For 9 films with (100) faces, the work function, mean nearest-neighbour distance and surface energy were calculated with PBE using the unnamed code. The results are given below.

```
crystal	crystal structure	film	work function (eV)	mean nearest-neighbour distance (Å)	surface energy (J/m²)
Sr3Hg2(100)	P4/mbm	13.7 Å	2.782	3.3781	0.48
TiW2(100)	C2/m	11.8 Å	3.721	2.6679	2.90
WMoSi4(100)	Cmmm	11.4 Å	4.229	2.5554	2.24
IrSi(100)	Pnma	13.9 Å	4.945	2.3990	2.49
NiGe(100)	Pnma	10.8 Å	4.621	2.3732	1.70
Ta2Nb4C3(100)	C2/m	8.1 Å	3.680	2.1486	3.47
ScNbB2(100)	Pmn2_1	9.5 Å	3.496	2.0720	2.50
TiNb3N4(100)	Imm2	4.4 Å	3.775	2.0700	2.70
LiLaVO4(100)	P4/nmm	7.6 Å	2.844	2.0051	0.72
```

At 4.945 eV, the work function of IrSi(100) is the largest in the set. That of Sr3Hg2(100), 2.782 eV, is the smallest. The work function and the surface energy show no clear relation in this table.